# Shear modulus and bulk modulus in a set of crystals that contain gallium

For 7 crystals that contain gallium the calculated shear modulus and bulk modulus are given below. The calculations used PET-OMAD-S and were run in UPET.

| crystal | structure | shear modulus (GPa) | bulk modulus (GPa) |
|---|---|---|---|
| Ga2Ru | Fddd | 84 | 165 |
| Ga5AsP4 | I-4m2 | 44 | 75 |
| Ga3CdPt2 | Pn-3m | 16 | 115 |
| Zn3Ga3Pt4 | P2/m | 43 | 144 |
| Ga3BiSbP | P3m1 | 24 | 51 |
| YAlGaN3 | Cm | 67 | 161 |
| Al3Ga3Sb2As4 | Pc | 33 | 58 |

The bulk modulus is highest for Ga2Ru, with 165 GPa, and lowest for Ga3BiSbP, with 51 GPa. There is a tendency for bulk modulus and shear modulus to go up together, with some exceptions. The tendency does not hold for Ga3CdPt2 and Al3Ga3Sb2As4. Although Ga3CdPt2 has the higher bulk modulus, 115 GPa compared with 58 GPa, its shear modulus of 16 GPa is lower than the 33 GPa of Al3Ga3Sb2As4.